## Calculated band gap, density and mean nearest-neighbour distance for crystals of space group P3m1

I ran TPSS calculations in VASP 6.6.1 on 9 crystals of space group P3m1 to get their band gap, density and mean nearest-neighbour distance. The table gives the results.

```json
[
  {"crystal": "AlTlAsP", "band gap (eV)": 0.000, "density (g/cm³)": 5.493, "mean nearest-neighbour distance (Å)": 2.511},
  {"crystal": "Al6SbP5", "band gap (eV)": 0.258, "density (g/cm³)": 2.752, "mean nearest-neighbour distance (Å)": 2.403},
  {"crystal": "TiMoN", "band gap (eV)": 0.000, "density (g/cm³)": 7.152, "mean nearest-neighbour distance (Å)": 2.088},
  {"crystal": "ZrSiC2", "band gap (eV)": 0.868, "density (g/cm³)": 4.438, "mean nearest-neighbour distance (Å)": 1.957},
  {"crystal": "CaGaSnH", "band gap (eV)": 0.242, "density (g/cm³)": 4.705, "mean nearest-neighbour distance (Å)": 2.155},
  {"crystal": "Al2InSb2As", "band gap (eV)": 0.000, "density (g/cm³)": 4.584, "mean nearest-neighbour distance (Å)": 2.614},
  {"crystal": "HfTaNbN3", "band gap (eV)": 0.000, "density (g/cm³)": 12.291, "mean nearest-neighbour distance (Å)": 2.214},
  {"crystal": "GaInAsP", "band gap (eV)": 0.000, "density (g/cm³)": 4.866, "mean nearest-neighbour distance (Å)": 2.498},
  {"crystal": "HfSiC2", "band gap (eV)": 1.182, "density (g/cm³)": 7.265, "mean nearest-neighbour distance (Å)": 1.950}
]
```

There is a tendency for the mean nearest-neighbour distance to be smaller in crystals whose band gap is larger, but it does not hold for every pair. Compare Al6SbP5 with TiMoN: the first has the larger band gap (0.258 eV against 0.000 eV) and still the larger mean nearest-neighbour distance (2.403 Å against 2.088 Å). In this set the mean nearest-neighbour distance is smallest for HfSiC2 (1.950 Å) and largest for Al2InSb2As (2.614 Å).